**Table of volume per atom, Poisson's ratio and longitudinal speed of sound for crystals that contain nickel**

Calculated values of volume per atom, Poisson's ratio and longitudinal speed of sound are given for 19 crystals that contain nickel. All calculations were carried out in LAMMPS at the MEAM level.

```
crystal	structure	volume per atom (Å³)	Poisson's ratio	longitudinal speed of sound (km/s)
Al2CoNi	Pmma	11.857	0.280	6.719
Co2Ni5	Immm	10.970	0.302	5.965
AlNi	CsCl type	11.907	0.302	6.537
Fe2Co3Ni3	Pmmm	11.270	0.307	6.181
Co2Ni3	Immm	10.992	0.307	5.996
CrFe2Co2Ni7	P-4m2	11.210	0.311	5.920
MnFeCo2Ni4	Pmm2	11.253	0.311	5.868
Co7Ni2	P-31m	11.027	0.313	6.044
Ti3Ni5	Amm2	12.828	0.315	5.543
Mn2FeCo2Ni7	Pm	11.265	0.316	5.816
Ni3Pd	P6_3/mmc	12.080	0.317	5.466
MnFeCo3Ni3	P-4m2	11.257	0.318	5.868
MnCo4Ni3	P-4m2	11.131	0.318	5.851
Ni2Cu3	C2/m	11.438	0.318	5.279
Ni3Pd	C2/m	12.056	0.325	5.424
FeCoNi	I4mm	11.340	0.338	5.821
Fe2CoNi2	R-3m	11.344	0.339	5.824
Fe2CoNi	Imm2	11.434	0.342	5.959
NiPd	P4mm	13.012	0.343	5.114
```

When the crystals are compared in pairs, the one with the higher longitudinal speed of sound usually has the lower Poisson's ratio. A counterexample is Fe2CoNi, whose longitudinal speed of sound (5.959 km/s) is higher than that of Ti3Ni5 (5.543 km/s) but whose Poisson's ratio (0.342) is higher than the value for Ti3Ni5 (0.315). Of the crystals listed, NiPd has the highest Poisson's ratio, 0.343, and Al2CoNi has the lowest Poisson's ratio, 0.280. The calculations do not establish that every crystal listed can be made. Some of them are purely hypothetical.